# Table of elastic constant C44 and mean nearest-neighbour distance for crystals of four elements

For 11 crystals of four elements we calculated the elastic constant C44 and mean nearest-neighbour distance with PET-OMat-S in UPET 0.3.1, and the results are gathered in the table below.

| crystal | structure | C44 (GPa) | mean nearest-neighbour distance (Å) |
|---|---|---|---|
| MnPb2TeSe2 | P3m1 | 26 | 2.95 |
| GeSnTeSe | R3m | 21 | 2.86 |
| Al4CoRh2Ru | P4mm | 112 | 2.55 |
| Pd2Ir2SiGe | P3m1 | 72 | 2.48 |
| Co2Ni2RuSi10 | R3m | 49 | 2.33 |
| TiNb2CN2 | P-6m2 | 126 | 2.22 |
| RbYMo2O6 | P4/mmm | 52 | 2.17 |
| Ti2Ta2VN5 | I4mm | 82 | 2.11 |
| CaYFe2O5 | P4/mmm | 34 | 2.11 |
| Mn6GeSnC2 | P4/mmm | 49 | 2.08 |
| In2NiSnO6 | P-6m2 | 58 | 2.04 |

The largest mean nearest-neighbour distance in the table belongs to MnPb2TeSe2 (2.95 Å), and the smallest to In2NiSnO6 (2.04 Å). The elastic constant C44 does not follow the mean nearest-neighbour distance in any recognisable pattern across this set. Calculations of this kind do not tell us whether all of these crystals can actually be made, and some of them exist only on paper.